**Films that contain arsenic compared by density of states near the Fermi level, maximum atomic spin moment and work function**

All values in the table are calculated. They cover the density of states near the Fermi level, maximum atomic spin moment and work function of 8 films that contain arsenic and come from r2SCAN runs in VASP 6.6.1. The geometries used here come from an earlier relaxation with PBE.

```
crystal          crystal structure                    film  DOS within 0.2 eV of the Fermi level (states/eV per atom)  max. spin moment of an atom (μB)  work function (eV)
CeAsS(100)                  P4/nmm                   5.9 Å                                                      0.935                             0.665                 4.2
LiFeAs(100)                 P4/nmm                   3.8 Å                                                      0.467                             2.544                 4.4
Na2GaFe2As(100)                  –  8 Å, Ga at the surface                                                      0.350                             2.819                 3.3
SrFe2As2(100)               I4/mmm                   6.0 Å                                                      0.408                             2.839                 3.7
Fe2As(100)                  P4/nmm                   7.3 Å                                                      0.699                             2.968                 4.7
YMnAs2(100)                 P4/nmm                   7.7 Å                                                      0.515                             3.239                 4.0
Mn2As(001)                  P4/nmm                   6.3 Å                                                      0.555                             3.865                 3.7
MnNiAs(110)           half-Heusler                  10.0 Å                                                      0.402                             4.094                 4.5
```

The largest maximum atomic spin moment belongs to MnNiAs(110) (4.094 μB), the smallest maximum atomic spin moment to CeAsS(100) (0.665 μB). The values give no clear sign that maximum atomic spin moment and density of states near the Fermi level are connected in this set. Averaged over the 3 crystals that contain manganese, the maximum atomic spin moment is 3.733 μB. For the others it is 2.367 μB.